All values in this table were calculated with PBE, using CP2K. It covers the effective electron mass and minimum direct gap of 14 crystals that contain strontium. The structures were not relaxed in these runs. They had been relaxed earlier with PBEsol.

```
crystal              electron mass (mₑ)  minimum direct gap (eV)
Sr2HfPbO6 (Amm2)                  0.247                    1.456
SrCaSn2O6 (I-42m)                 0.286                    1.968
Sr2TiPbO6 (P4mm)                  0.303                    1.540
Sr2ZrSnO6 (Pmm2)                  0.314                    2.944
Sr2MgTeO6 (C2/m)                  0.436                    2.380
Ba2SrHf3O9 (Cmmm)                 0.477                    3.980
Sr2ZrSnO6 (I4/m)                  0.493                    4.148
BaSrBrN (R3m)                     0.575                    1.547
BaSrTiO4 (I4mm)                   0.637                    2.107
BaSrZrTiO6 (I-4)                  0.652                    2.490
SrTiSnPbO6 (P4mm)                 0.722                    2.600
SrWS4 (I4_1/a)                    0.897                    1.207
Sr3Nb4Pb3S16 (C2/m)               0.916                    1.669
Sr2CaWO6 (Pmmn)                   1.283                    2.989
```

Of all entries, Sr2CaWO6 had the largest effective electron mass (1.283 mₑ) and Sr2HfPbO6 the smallest (0.247 mₑ). The data showed no consistent trend between the effective electron mass and the minimum direct gap. Averaged over the 11 crystals that contain oxygen, the effective electron mass was 0.532 mₑ. For the rest it was 0.796 mₑ.